Computed substitution energy and change in volume per atom: point defects in crystals that contain antimony

Below are substitution energy and change in volume per atom of 7 point defects in crystals that contain antimony. All values were calculated with PET-OMAD-S in UPET 0.3.1.

| crystal | crystal structure | defect | substitution energy (eV) | change in volume (%) |
|---|---|---|---|---|
| GaSb | zinc blende | P-doped, cell of 32 atoms | −0.27 | −2.197 |
| AuSb2 | Pa-3 | P-doped, cell of 24 atoms | 0.40 | −1.964 |
| Tl2BiSbTe4 | P-1 | Cd-doped, cell of 32 atoms | 0.33 | −1.669 |
| InSb | Cmcm | P-doped, cell of 24 atoms | 0.28 | −1.353 |
| AlGa3Sb2P2 | Cm | Te-doped, cell of 32 atoms | −0.37 | 0.276 |
| AlInSbP | R3m | Te-doped, cell of 28 atoms | −0.50 | 0.428 |
| K2NbSbO6 | Pmm2 | Ba-doped, cell of 40 atoms | −2.63 | 1.847 |

Where the change in volume per atom is larger, the substitution energy is usually lower. Cd-doped Tl2BiSbTe4 does not fit this trend. Its change in volume per atom is larger than that of P-doped GaSb (−1.669 % against −2.197 %), yet its substitution energy is higher (0.33 eV against −0.27 eV). All defects are neutral, and their energies are for atoms exchanged with the pure elements.